We consider 16 crystals that contain oxygen. Their band gap and net spin moment per atom were computed in GPAW 26.7.0 at the LDA+U level and are listed below. The structures used here come from an earlier relaxation with r2SCAN.

| crystal | structure | band gap (eV) | net moment per atom (μB) |
|---|---|---|---|
| TiCu3O4 | P2/m | 0.8 | 0.1 |
| HfVO4 | Cmmm | 1.6 | 0.2 |
| HfVO4 | Pmc2_1 | 1.4 | 0.2 |
| CuSnO3 | R-3 | 0.0 | 0.2 |
| BaCuO2 | Pmma | 0.0 | 0.2 |
| CdCoC2O6 | R-3 | 2.3 | 0.3 |
| NbVO4 | P-42_1m | 1.5 | 0.3 |
| VO2 | P4_2/mnm | 0.0 | 0.3 |
| NbCrO4 | I-4m2 | 1.4 | 0.5 |
| YCrO3 | Pnma | 3.2 | 0.6 |
| CrBO3 | R-3c | 3.0 | 0.6 |
| TaFeO4 | Cmm2 | 1.4 | 0.8 |
| TaFeO4 | P2_1/c | 1.2 | 0.8 |
| MnSO4 | Cmcm | 3.6 | 0.8 |
| BiFeO3 | R3m | 1.3 | 1.0 |
| MnO | P4_2/mmc | 0.0 | 2.1 |

We may divide the table into two groups. The 3 crystals that contain copper have a mean band gap of 0.3 eV. The others have one of 1.7 eV. Knowing the band gap of a crystal in this table does not tell us much about its net spin moment per atom.